Calculations with LDA in CP2K gave the effective hole mass, effective electron mass and band gap shown here. The set covers 12 crystals that contain zinc. The mean atomic mass is not a calculated result. It follows from the formula. With LDA, calculated band gaps usually come out below the measured ones.

\begin{tabular}{lrrrrr}
\hline
crystal & structure & hole mass (mₑ) & electron mass (mₑ) & band gap (eV) & mean atomic mass (u) \\
\hline
ZnCd3Se4 & Pm & 0.2 & 0.052 & 0.5 & 90 \\
Zn5HgSe6 & Pm & 0.2 & 0.059 & 0.6 & 83 \\
ZnCd2Te3 & Imm2 & 0.2 & 0.064 & 0.8 & 112 \\
ZnCd5SeS5 & P2 & 0.3 & 0.094 & 0.9 & 72 \\
Mg3Zn5Te2Se6 & P1 & 0.3 & 0.114 & 1.1 & 71 \\
Zn3Cd3SeS5 & P3m1 & 0.3 & 0.116 & 1.0 & 64 \\
Mg3ZnTe4 & Cm & 0.4 & 0.141 & 1.6 & 81 \\
MgZnBrN & R3m & 0.7 & 0.146 & 1.2 & 46 \\
InGaZnO4 & R3m & 1.0 & 0.193 & 1.2 & 45 \\
MgZn3O4 & P3m1 & 0.6 & 0.197 & 1.1 & 36 \\
ZnCd3Se8 & R-3 & 0.3 & 0.248 & 0.4 & 86 \\
MgZnGeSnO6 & R3 & 2.1 & 0.263 & 2.5 & 38 \\
\hline
\end{tabular}

A larger effective hole mass usually goes with a larger band gap in this table. ZnCd3Se8 goes against this. Its effective hole mass is larger than that of ZnCd2Te3 (0.3 mₑ against 0.2 mₑ). Yet its band gap is smaller (0.4 eV against 0.8 eV). The band gap spans from 0.4 eV for ZnCd3Se8 to 2.5 eV for MgZnGeSnO6.